What follows is a table of band gap, mean nearest-neighbour distance and density for 18 crystals of space group Cmmm, computed with revTPSS in VASP. Mean atomic mass in the table comes from the formula, not from the calculations.

| crystal | band gap (eV) | mean nearest-neighbour distance (Å) | mean atomic mass (u) | density (g/cm³) |
|---|---|---|---|---|
| MgZnO2 | 2.0 | 1.957 | 30.42 | 4.03 |
| CaGe2 | 0.0 | 2.710 | 61.78 | 4.47 |
| YAl3N4 | 1.6 | 2.087 | 28.23 | 4.67 |
| ZrSiO4 | 1.5 | 1.858 | 30.55 | 4.87 |
| SiGeO4 | 2.9 | 1.816 | 27.45 | 5.19 |
| YAl2InN4 | 0.9 | 2.236 | 39.21 | 5.68 |
| NbAl | 0.0 | 2.803 | 59.94 | 6.03 |
| HfTiO4 | 2.2 | 1.998 | 48.39 | 6.94 |
| HfSiSn2O8 | 2.2 | 1.922 | 47.67 | 7.04 |
| ZrHfO4 | 3.7 | 2.092 | 55.62 | 7.24 |
| HfSiO4 | 1.9 | 1.853 | 45.10 | 7.33 |
| YIn3N4 | 0.0 | 2.342 | 61.17 | 7.67 |
| HfSnO4 | 2.4 | 2.081 | 60.20 | 8.02 |
| AlW | 0.0 | 2.681 | 105.41 | 11.57 |
| TaCo2Mo | 0.0 | 2.629 | 98.69 | 12.48 |
| Ti3TaW4 | 0.0 | 2.702 | 132.49 | 13.80 |
| TaNb3W4 | 0.0 | 2.727 | 149.38 | 14.98 |
| TaW4Mo3 | 0.0 | 2.715 | 150.52 | 15.86 |

Of all entries, TaW4Mo3 shows the highest density, 15.86 g/cm³, and MgZnO2 the lowest, 4.03 g/cm³. Mostly, the crystals with a higher density also show a higher mean atomic mass. Not every crystal follows the trend. For HfSiO4 the density is 7.33 g/cm³, higher than the 4.47 g/cm³ of CaGe2, and still its mean atomic mass (45.10 u) is lower than that of CaGe2 (61.78 u). More room per atom is the whole story here. CaGe2 has 22.9 Å³ per atom and HfSiO4 only 10.2 Å³, so even with heavier atoms CaGe2 ends up less dense. If you take the 4 crystals that contain tantalum, their density averages 14.28 g/cm³, while the rest come to 6.48 g/cm³.